The table below lists the outward shift of the neighbours, maximum shift of a host atom and maximum gap near the Fermi level of 10 point defects in crystals that contain oxygen, all calculated with PBEsol in VASP 6.6.1.

| crystal | crystal structure | defect | mean outward shift of neighbours (Å) | max. shift of a host atom (Å) | max. gap near the Fermi level (eV) |
|---|---|---|---|---|---|
| K2NbSbO6 | Pmm2 | O vacancy (site 3 of 5), cell of 29 atoms | 0.19 | 0.3 | 0.4 |
| NaCaSiHO4 | P2_1 | Na vacancy, cell of 31 atoms | 0.00 | 0.3 | 4.6 |
| Hf2GeSnO8 | Cmmm | O vacancy (next to 1 Ge and 2 Hf), cell of 23 atoms | -0.16 | 0.6 | 1.8 |
| In2Ge2O7 | Fd-3m | O vacancy (4-fold site), cell of 43 atoms | -0.08 | 0.1 | 1.4 |
| MgAlInO4 | R3m | Al-on-In antisite, cell of 28 atoms | -0.18 | 0.2 | 2.5 |
| Ba2HfTiO6 | Fm-3m | Ti-on-Hf antisite, cell of 40 atoms | -0.06 | 0.1 | 2.3 |
| SnSiO4 | Cmmm | O vacancy (next to 1 Si and 2 Sn), +2% biaxial strain in the (001) plane, cell of 23 atoms | -0.09 | 0.2 | 2.1 |
| HfTiO4 | P2_1/m | Hf-on-Ti antisite, cell of 24 atoms | 0.09 | 0.5 | 3.7 |
| ScGa2InO6 | R3 | Ga vacancy (site 1 of 2), cell of 39 atoms | 0.21 | 0.3 | 2.8 |
| ZrHf2TiO8 | Cmmm | Ti-on-Hf antisite, cell of 24 atoms | -0.08 | 0.1 | 2.3 |

We find no clear connection between the maximum gap near the Fermi level and the outward shift of the neighbours of these crystals. The maximum gap near the Fermi level is largest for the Na vacancy in NaCaSiHO4, at 4.6 eV, and smallest for the O vacancy in K2NbSbO6, at 0.4 eV.